The table lists the volume per atom and density of 12 crystals of two elements, calculated with PBE+D4 in VASP 6.6.1. The mean atomic mass is given by the composition alone and requires no calculation of the crystal.

| crystal | mean atomic mass (u) | volume per atom (Å³) | density (g/cm³) |
|---|---|---|---|
| NaF (rock salt) | 20.99 | 12.7 | 2.74 |
| CaF2 (fluorite) | 26.02 | 13.8 | 3.14 |
| MnO2 (P-3m1) | 28.98 | 10.7 | 4.51 |
| CoO (rock salt) | 37.47 | 9.3 | 6.65 |
| BAs (P4/mmm) | 42.87 | 12.6 | 5.65 |
| SrO (rock salt) | 51.81 | 17.3 | 4.98 |
| ZrN (rock salt) | 52.62 | 11.9 | 7.32 |
| CdS (P3m1) | 72.23 | 28.0 | 4.29 |
| YAs (rock salt) | 81.91 | 26.5 | 5.14 |
| PbS (WC type) | 119.63 | 26.3 | 7.56 |
| TlCl (CsCl type) | 119.91 | 30.8 | 6.46 |
| TlBr (CsCl type) | 142.14 | 35.2 | 6.70 |

A higher mean atomic mass tends to go with a larger volume per atom, although not in every case. CoO has a higher mean atomic mass than NaF (37.47 u against 20.99 u), yet its volume per atom is smaller, at 9.3 Å³ against 12.7 Å³. The volume per atom ranges from 9.3 Å³ for CoO to 35.2 Å³ for TlBr.